The table lists 17 crystals of space group Immm with their lattice parameter b, formation energy and product of resistivity and mean free path. I calculated all values with r2SCAN in the unnamed code.

| crystal | b (Å) | formation energy (eV/atom) | resistivity × mean free path (×10⁻¹⁶ Ω m²) |
|---|---|---|---|
| Hf2AlSi2 | 5.567 | -0.67 | 15.47 |
| Lu2AlSi2 | 5.624 | -0.74 | 14.93 |
| Hf3CN2 | 4.556 | -1.70 | 9.58 |
| AlMo3 | 4.412 | -0.11 | 9.81 |
| Ti3CN2 | 4.255 | -1.68 | 8.53 |
| HfTi2C3 | 4.453 | -1.03 | 25.36 |
| Nb2NiSi2 | 5.038 | -0.77 | 29.37 |
| Cu2Rh | 3.634 | 0.09 | 7.43 |
| ZrTi2C3 | 4.484 | -0.98 | 26.53 |
| AlRu3 | 4.332 | -0.17 | 7.76 |
| Nb2PtSi2 | 5.227 | -0.78 | 19.80 |
| Nb3Al | 4.549 | -0.15 | 9.90 |
| NiRh2 | 3.643 | 0.05 | 4.98 |
| Zr3CN2 | 4.620 | -1.70 | 9.70 |
| OsP2 | 4.100 | -0.08 | 9.48 |
| WMo3 | 4.464 | 0.00 | 7.04 |
| Nb2CuSi2 | 5.153 | -0.55 | 14.04 |

I find the largest product of resistivity and mean free path for Nb2NiSi2 (29.37 ×10⁻¹⁶ Ω m²) and the smallest for NiRh2 (4.98 ×10⁻¹⁶ Ω m²). Crystals with a larger product of resistivity and mean free path mostly have a larger lattice parameter b as well, though not in every case. I note an exception in HfTi2C3 and Zr3CN2. The product of resistivity and mean free path is 25.36 ×10⁻¹⁶ Ω m² for HfTi2C3 and 9.70 ×10⁻¹⁶ Ω m² for Zr3CN2, and the lattice parameter b is 4.453 Å and 4.620 Å, so the lattice parameter b of HfTi2C3 is smaller.